### Crystals that contain silver and their bulk modulus and volume per atom

Each row of the table is one of 10 crystals that contain silver. The columns give the bulk modulus and volume per atom from PET-MAD-S 1.6 calculations. UPET 0.3.1 was used for all of them.

```
crystal             bulk modulus (GPa)  volume per atom (Å³)
Li4AgBr5 (I4/mmm)                32.61                21.603
BaTiAg2Se4 (I222)                36.24                27.192
MgAg2GeTe4 (I-4)                 42.10                31.921
Li5CdAg6Sn4 (Fmm2)               54.08                18.586
In5Ag4Sn3 (Cm)                   57.31                22.879
InAg9AuBi (Amm2)                 80.91                18.794
InCuAg5Sn (Pm)                   82.37                17.834
CuAg5Sn2 (Pm)                    83.13                18.074
Nb2CuAg (P4mm)                  139.98                16.493
AgMo3 (P2/m)                    197.39                15.991
```

Of all crystals in the table, AgMo3 has the highest bulk modulus, at 197.39 GPa. The lowest bulk modulus belongs to Li4AgBr5, at 32.61 GPa. Crystals with a larger volume per atom mostly have a lower bulk modulus. This is a tendency, not a strict rule. MgAg2GeTe4 and Li4AgBr5 do not fit the tendency. MgAg2GeTe4 has a larger volume per atom (31.921 Å³, against 21.603 Å³ for Li4AgBr5). Its bulk modulus is higher all the same (42.10 GPa, against 32.61 GPa).